### The distance to the site's neighbours and change in volume per atom of point defects in crystals that contain aluminium

Each of the 11 point defects in crystals that contain aluminium below appears with its distance to the site's neighbours and change in volume per atom. The values come from calculations with GFN1-xTB in tblite 0.8.0.

```
crystal,crystal structure,defect,mean distance to neighbours (Å),change in volume (%)
AlGa3O6,R3,"In-doped, cell of 40 atoms",2.210,2.6
Al5As4P,R3m,"Cd-doped, cell of 30 atoms",2.683,2.2
AlAs,zinc blende,"Sn-doped, cell of 54 atoms",2.684,1.1
Al5In3P8,Cm,"Ge-doped, cell of 32 atoms",2.459,-0.1
GaAlP2,R3m,"As-doped, −2.4% biaxial strain in the (0001) plane, cell of 32 atoms",2.406,0.0
Al3Ga3As4P2,P3m1,16.7% Mg,2.531,0.8
Al3Ga2As3P2,Cm,25% S,2.421,1.8
AlInP2,P-4m2,10% Sn,2.577,-0.5
Al7As5P2,R3m,4.76% Ge,2.526,1.1
Al2AsP,P3m1,"Cd-doped, cell of 36 atoms",2.688,1.8
Al2Ga3As5,R3m,6.67% Sn,2.611,2.2
```

Knowing the distance to the site's neighbours of a crystal here tells little about its change in volume per atom. A mean distance to the site's neighbours of 2.592 Å characterizes the 7 crystals that contain arsenic, while the remaining crystals average 2.413 Å. The distance to the site's neighbours hardly separates As-doped GaAlP2 from Al3Ga2As3P2 with 25% S, at 2.406 Å and 2.421 Å, while the change in volume per atom does, at 0.0 % and 1.8 %.